# Maximum shift of a host atom and outward shift of the neighbours of point defects in crystals that contain tin

The values in this table are maximum shift of a host atom and outward shift of the neighbours for 15 point defects in crystals that contain tin, calculated in the unnamed plane-wave code at the r2SCAN level.

| crystal | crystal structure | defect | max. shift of a host atom (Å) | mean outward shift of neighbours (Å) |
|---|---|---|---|---|
| Si2Ge7Sn | R3m | Sn vacancy, cell of 39 atoms | 0.497 | -0.38 |
| Si5Sn2 | R3m | Si vacancy (site 1 of 10), cell of 41 atoms | 0.367 | -0.36 |
| Rb2SnO2 | P2_12_12_1 | O vacancy (4-fold site), cell of 39 atoms | 0.282 | -0.17 |
| Si2Ge3Sn | I-4m2 | Si vacancy, +1% biaxial strain in the (001) plane, cell of 53 atoms | 0.323 | -0.17 |
| Sn3PbTe4 | Pm-3m | Te vacancy (next to 2 Pb and 4 Sn), cell of 31 atoms | 0.262 | -0.11 |
| CuAuSn2 | P-6m2 | Cu-on-Au antisite, cell of 32 atoms | 0.099 | -0.08 |
| MgRuSn4 | I4/mcm | Mg vacancy, cell of 23 atoms | 0.111 | -0.07 |
| Si3SnC4 | P3m1 | Sn vacancy, −1.5% biaxial strain in the (0001) plane, cell of 31 atoms | 0.164 | -0.05 |
| BaZnSnSb2 | Cmc2_1 | Ba vacancy, cell of 29 atoms | 0.219 | -0.04 |
| AlCu6Sn | Pmm2 | Cu vacancy (site 2 of 4), cell of 31 atoms | 0.140 | -0.02 |
| AuSnAs | C2 | As-on-Au antisite, cell of 36 atoms | 0.179 | 0.04 |
| Al2Ga2SnO8 | C2/m | Ga vacancy, cell of 38 atoms | 0.312 | 0.17 |
| Si2Ge3SnN8 | Pm | Sn-on-Si antisite (site 2 of 2), cell of 42 atoms | 0.444 | 0.24 |
| CdCu2SnS4 | I-42m | Cd-on-S antisite, cell of 32 atoms | 0.607 | 0.30 |
| HfZn2SnO6 | R3 | Sn-on-Zn antisite (site 2 of 2), cell of 40 atoms | 0.310 | 0.31 |

The largest maximum shift of a host atom in the table belongs to the Cd-on-S antisite in CdCu2SnS4 (0.607 Å), and the smallest to the Cu-on-Au antisite in CuAuSn2 (0.099 Å). Comparing the maximum shift of a host atom with the outward shift of the neighbours across the table, no obvious trend shows up. The 3 crystals that contain germanium have a mean maximum shift of a host atom of 0.421 Å, while the rest average 0.254 Å.